### Calculated densities of states near the Fermi level, crystals that contain bismuth

For 7 crystals that contain bismuth I ran PBEsol calculations in FLEUR MaX-R8.1. The table gives the resulting densities of states near the Fermi level. Structural relaxation was done separately, with r2SCAN. The mean atomic mass is not a calculated result. It follows from the formula.

| crystal | structure | mean atomic mass (u) | DOS within 0.2 eV of the Fermi level (states/eV per atom) |
|---|---|---|---|
| RuBiO3 | R3c | 71.61 | 0.70 |
| Mg4PbBi2P2 | P4/mmm | 87.15 | 0.60 |
| InCu3PdBi | P-6m2 | 103.48 | 0.32 |
| CuAgPdBi | F-43m | 121.70 | 0.27 |
| Ag4Bi | Ccce | 128.09 | 0.32 |
| Lu2BiP | P4/nmm | 147.47 | 0.20 |
| InBi | zinc blende | 161.90 | 0.11 |

The density of states near the Fermi level is highest for RuBiO3, with 0.70 states/eV per atom, and lowest for InBi, with 0.11 states/eV per atom. Where the mean atomic mass is higher, the density of states near the Fermi level is mostly lower. Compare Ag4Bi and CuAgPdBi. The mean atomic mass of Ag4Bi is higher (128.09 u against 121.70 u), but its density of states near the Fermi level, 0.32 states/eV per atom, is higher than that of CuAgPdBi, 0.27 states/eV per atom.